### Calculated outward shift of the neighbours and maximum shift of a host atom of silicon vacancies

The following table gives the outward shift of the neighbours and maximum shift of a host atom for 18 silicon vacancies. Every entry is the result of a PET-OMat-S+D3(BJ) calculation performed with UPET 0.3.1.

```
crystal    crystal structure                                                                    defect  mean outward shift of neighbours (Å)  max. shift of a host atom (Å)
Si4SN4O                   Cm                                Si vacancy (4-fold site), cell of 29 atoms                                  0.11                            0.3
CoSi                   P2_13                                              Si vacancy, cell of 31 atoms                                 -0.02                            0.1
Si4SnC5                 P3m1                                Si vacancy (site 3 of 4), cell of 29 atoms                                  0.30                            0.4
MgSiP2                 I-42d                                              Si vacancy, cell of 31 atoms                                 -0.52                            1.4
Si7SnC8                   Pm                                Si vacancy (site 5 of 7), cell of 31 atoms                                  0.29                            0.8
ZrBeSi                  Cmcm  Si vacancy, +0.75% biaxial strain in the (10-10) plane, cell of 23 atoms                                 -0.11                            0.1
TiSiO4                  Cmmm       Si vacancy, −2% biaxial strain in the (001) plane, cell of 23 atoms                                  0.23                            0.5
SnSiO4                  Cmmm                                              Si vacancy, cell of 23 atoms                                  0.20                            0.3
Si2GeN4                   Pm                                Si vacancy (site 3 of 4), cell of 27 atoms                                  0.13                            0.2
TiSiC2                  P3m1                                              Si vacancy, cell of 35 atoms                                 -0.77                            2.1
SiC                   P6_3mc                                Si vacancy (site 2 of 2), cell of 31 atoms                                  0.19                            0.2
Si3Ge3N8                 P-6                                              Si vacancy, cell of 27 atoms                                  0.10                            0.2
Si4PbC5                  I-4                                              Si vacancy, cell of 29 atoms                                  0.21                            0.3
SiSe2                 P2_1/c                                Si vacancy (site 1 of 2), cell of 23 atoms                                 -0.45                            1.2
SiO2                  C222_1                                              Si vacancy, cell of 35 atoms                                 -0.26                            1.0
Si5GeN8                  I-4                                Si vacancy (site 1 of 2), cell of 27 atoms                                  0.11                            0.2
ZnSiAs2                I-42d       Si vacancy, −1% biaxial strain in the (001) plane, cell of 31 atoms                                 -0.42                            0.4
LaNbSi2O8              I-4m2                                Si vacancy (site 1 of 2), cell of 35 atoms                                  0.40                            1.0
```

The outward shift of the neighbours ranges from -0.77 Å for the Si vacancy in TiSiC2 to 0.40 Å for the Si vacancy in LaNbSi2O8. Between outward shift of the neighbours and maximum shift of a host atom the table shows no evident connection. Averaged over the 3 crystals that contain tin, the outward shift of the neighbours is 0.26 Å. For the remaining crystals the mean is -0.07 Å.